## Calculated elastic constant C11 and volume per atom for crystals that contain yttrium

The following table gives calculated values of elastic constant C11 and volume per atom for 8 crystals that contain yttrium. All calculations used SevenNet-0 and were run in SevenNet.

| crystal | C11 (GPa) | volume per atom (Å³) |
|---|---|---|
| Y3AlO6 (R3) | 268.76 | 13.06 |
| Ce2YO3 (P-3m1) | 242.46 | 15.04 |
| Y2AlN3 (P6_3mc) | 174.67 | 16.09 |
| KYF4 (R-3m) | 96.94 | 16.46 |
| YAgSeO (R3m) | 115.72 | 18.55 |
| YNbInC (P6_3mc) | 144.25 | 18.59 |
| LiY3Zn2Pd2 (R-3m) | 71.43 | 22.38 |
| Y4ZnAs4O (P-43m) | 88.61 | 22.68 |

At one end of the volume per atom range stands Y4ZnAs4O with 22.68 Å³. At the other end stands Y3AlO6 with 13.06 Å³. Crystals with a higher elastic constant C11 tend to have a smaller volume per atom. An exception: YNbInC has a higher elastic constant C11 than KYF4 (144.25 GPa and 96.94 GPa), but the volume per atom of YNbInC, 18.59 Å³, is larger than that of KYF4, 16.46 Å³.